Below are 18 point defects in crystals that contain gallium with their maximum shift of a host atom and outward shift of the neighbours, each calculated with MACE-MPA-0 using MACE.

| crystal | crystal structure | defect | max. shift of a host atom (Å) | mean outward shift of neighbours (Å) |
|---|---|---|---|---|
| LiGaTe2 | R3m | Te vacancy (next to 1 Ga and 3 Li), cell of 27 atoms | 0.529 | -0.1 |
| GaB5As6 | Cm | B vacancy (site 3 of 5), cell of 35 atoms | 0.406 | -0.1 |
| Ga2SbP | R3m | Ga vacancy (next to 1 P and 3 Sb), cell of 31 atoms | 0.397 | -0.4 |
| AlGa2AsP2 | P3m1 | Al vacancy, cell of 23 atoms | 0.346 | -0.3 |
| YGa3 | P6_3/mmc | Y-on-Ga antisite, cell of 24 atoms | 0.343 | 0.0 |
| AlGa5P2N4 | P3m1 | Ga vacancy (site 2 of 5), cell of 35 atoms | 0.289 | 0.2 |
| AlGaO3 | R32 | Ga vacancy, cell of 39 atoms | 0.232 | 0.1 |
| Al2Ga3Sb4As | R3m | Sb-on-Al antisite (next to 1 As and 3 Sb), cell of 30 atoms | 0.226 | 0.2 |
| AlGa5N6 | P31m | Ga vacancy (site 2 of 2), cell of 35 atoms | 0.206 | 0.2 |
| AlGa2InO6 | Cm | In-on-Ga antisite (site 2 of 2), cell of 30 atoms | 0.189 | 0.2 |
| Al7GaN8 | Cm | N vacancy (site 2 of 8), cell of 31 atoms | 0.188 | -0.1 |
| GaInSbN | R3m | In-on-Ga antisite, cell of 28 atoms | 0.184 | 0.1 |
| Ga3In2As2P3 | Cm | In-on-Ga antisite (next to 1 As and 3 P), cell of 30 atoms | 0.141 | 0.1 |
| GaAlP2 | P-4m2 | Al vacancy, cell of 31 atoms | 0.136 | -0.1 |
| Ga2In2As3P | R3m | As-on-In antisite (next to 4 As), cell of 32 atoms | 0.076 | 0.0 |
| AlGaCu2O4 | P-3m1 | Cu vacancy, cell of 31 atoms | 0.049 | 0.0 |
| GaP | zinc blende | Ga-on-P antisite, cell of 32 atoms | 0.027 | 0.0 |
| AlGa4As5 | R3m | Ga-on-As antisite (site 1 of 5), cell of 30 atoms | 0.022 | 0.0 |

The maximum shift of a host atom spans from 0.022 Å for the Ga-on-As antisite in AlGa4As5 to 0.529 Å for the Te vacancy in LiGaTe2. We see no clear trend linking the maximum shift of a host atom to the outward shift of the neighbours in this set. A similar maximum shift of a host atom does not mean a similar outward shift of the neighbours. For the In-on-Ga antisite in AlGa2InO6 and the N vacancy in Al7GaN8 the maximum shift of a host atom is 0.189 Å and 0.188 Å, but the outward shift of the neighbours is 0.2 Å and -0.1 Å.